Using revPBE in GPAW, we calculated the Fermi velocity and density of states near the Fermi level of 9 crystals of space group P4mm, which the table below summarizes. All structures used here were relaxed beforehand with PBE. The column of mean atomic mass is determined by the formula, not by the calculations.

```
crystal   mean Fermi velocity (×10⁵ m/s)  DOS within 0.2 eV of the Fermi level (states/eV per atom)  mean atomic mass (u)
AlCoRuSn                            4.54                                                      0.339                    76
AlCoRuGe                            4.28                                                      0.349                    65
InCuO2                              4.90                                                      0.367                    53
AlGaCoRu                            3.58                                                      0.596                    64
MnCo2Pd                             3.14                                                      0.695                    70
AlInCoRu                            2.97                                                      0.730                    75
FeCo2Ni                             3.35                                                      0.834                    58
FeCo2Pd                             3.40                                                      0.844                    70
AlCdCoRu                            2.89                                                      1.004                    75
```

Crystals with a higher Fermi velocity tend to have a lower density of states near the Fermi level. Compared with MnCo2Pd, FeCo2Pd has a higher Fermi velocity (3.40 ×10⁵ m/s against 3.14 ×10⁵ m/s) but a higher density of states near the Fermi level (0.844 states/eV per atom against 0.695 states/eV per atom), contrary to the trend. Values of the Fermi velocity lie between 2.89 ×10⁵ m/s, for AlCdCoRu, and 4.90 ×10⁵ m/s, for InCuO2.